Here are 8 crystals of three elements. For each one we give the minimum optical phonon frequency and Young's modulus, calculated with MACE-MPA-0 in MACE.

| crystal | min. optical phonon at Γ (cm⁻¹) | Young's modulus (GPa) |
|---|---|---|
| CaNi2Se4 (spinel) | 40.34 | 27.6 |
| In7Au4Sn (P-43m) | 49.37 | 45.5 |
| SnSiO4 (Pc) | 53.87 | 67.6 |
| Fe3CoNi3 (Imm2) | 64.00 | 180.4 |
| ZnSnS2 (Pm) | 70.25 | 29.4 |
| Ta4NbMo (C2/m) | 110.59 | 136.2 |
| Mn3CoB2 (Fmm2) | 164.88 | 394.6 |
| ScBO3 (R-3c) | 171.90 | 194.3 |

In most cases a higher minimum optical phonon frequency goes with a higher Young's modulus. Take ZnSnS2 and SnSiO4. The minimum optical phonon frequency of ZnSnS2 is higher, 70.25 cm⁻¹ against 53.87 cm⁻¹. But its Young's modulus is lower, 29.4 GPa against 67.6 GPa. The Young's modulus spans a range from 27.6 GPa for CaNi2Se4 to 394.6 GPa for Mn3CoB2. Among the crystals that contain tin, 3 in all, the mean Young's modulus is 47.5 GPa. Among the others it is 186.6 GPa.